Consider the 10 crystals that contain germanium in the table below, whose maximum atomic spin moment and volume per atom have been obtained from PBE calculations run in VASP 6.6.1. The mean atomic mass in the table is not a result of the calculations but follows directly from the formula.

```
crystal               max. spin moment of an atom (μB)  mean atomic mass (u)  volume per atom (Å³)
TaCoGe (Pnma)                                     0.00                104.17                 14.12
YCo6Ge6 (Cmcm)                                    0.00                 67.56                 13.59
Y9V8Fe2Ge10 (Immm)                                0.05                 70.54                 18.76
Zn3Co5Ge2 (Cmcm)                                  1.01                 63.61                 13.17
V6Ni16Ge7 (Fm-3m)                                 1.17                 60.45                 12.39
Zr10Cr3Ge (Ama2)                                  1.78                 81.49                 20.57
Lu4MnGe8 (Pmm2)                                   2.17                102.76                 19.70
MnFe4GeB2 (I4/mcm)                                2.19                 46.57                 10.22
Mn2Co2SiGe (Pmc2_1)                               3.09                 54.74                 12.48
Mn3IrGe (P2_12_12_1)                              3.19                 85.93                 14.13
```

The volume per atom is largest for Zr10Cr3Ge, at 20.57 Å³, and smallest for MnFe4GeB2, at 10.22 Å³. There is a general tendency for the mean atomic mass to be higher in crystals whose volume per atom is larger, even if not every pair follows it. Zr10Cr3Ge and TaCoGe go against this tendency. Zr10Cr3Ge has the larger volume per atom (20.57 Å³ against 14.12 Å³), yet its mean atomic mass is lower: 81.49 u against 104.17 u.